This table holds calculated defect formation energy and maximum gap near the Fermi level for 11 point defects in crystals that contain mercury. The method was PBE, and the program was VASP.

<table>
<tr><th>crystal</th><th>crystal structure</th><th>defect</th><th>defect formation energy (eV)</th><th>max. gap near the Fermi level (eV)</th></tr>
<tr><td>Cs2HgO2</td><td>I4/mmm</td><td>Cs vacancy, −2% biaxial strain in the (001) plane, cell of 24 atoms</td><td>2.87</td><td>2.2</td></tr>
<tr><td>ZnGa4HgS8</td><td>C2</td><td>S vacancy (site 1 of 4), cell of 27 atoms</td><td>2.53</td><td>1.8</td></tr>
<tr><td>Li2HgI4</td><td>P-42m</td><td>Hg vacancy, cell of 27 atoms</td><td>2.31</td><td>1.9</td></tr>
<tr><td>ZnHgSiSe4</td><td>I-4</td><td>Si-on-Se antisite, cell of 35 atoms</td><td>2.12</td><td>1.0</td></tr>
<tr><td>CdHgSeS</td><td>Pmm2</td><td>Se vacancy, cell of 31 atoms</td><td>1.58</td><td>0.8</td></tr>
<tr><td>ZnCd2HgTe4</td><td>I-4</td><td>Te-on-Hg antisite, cell of 40 atoms</td><td>1.52</td><td>0.4</td></tr>
<tr><td>Cd2HgSeS2</td><td>P3m1</td><td>Se vacancy, +1.6% biaxial strain in the (0001) plane, cell of 23 atoms</td><td>1.38</td><td>1.0</td></tr>
<tr><td>Mg2Cd3Hg3Se8</td><td>P222</td><td>Se interstitial, cell of 33 atoms</td><td>1.23</td><td>0.3</td></tr>
<tr><td>Cd2HgS3</td><td>P3m1</td><td>Hg-on-Cd antisite (site 2 of 2), −1% biaxial strain in the (0001) plane, cell of 24 atoms</td><td>1.04</td><td>0.3</td></tr>
<tr><td>Mg2ZnCd4HgTe8</td><td>Imm2</td><td>Zn-on-Mg antisite (site 1 of 2), cell of 32 atoms</td><td>0.91</td><td>0.6</td></tr>
<tr><td>HgCdTe2</td><td>P1</td><td>Hg vacancy (2-fold site), cell of 23 atoms</td><td>0.84</td><td>0.7</td></tr>
</table>

- A larger maximum gap near the Fermi level usually goes with a higher defect formation energy in this table.
- The trend fails for the Hg vacancy in HgCdTe2 against the Se interstitial in Mg2Cd3Hg3Se8. Maximum gap near the Fermi level: 0.7 eV and 0.3 eV. Defect formation energy: 0.84 eV and 1.23 eV. The defect formation energy of the Hg vacancy in HgCdTe2 is lower despite the larger maximum gap near the Fermi level.
- The defect formation energy spans from 0.84 eV for the Hg vacancy in HgCdTe2 to 2.87 eV for the Cs vacancy in Cs2HgO2.

The defects carry no charge. Atoms added or removed are exchanged with the pure elements.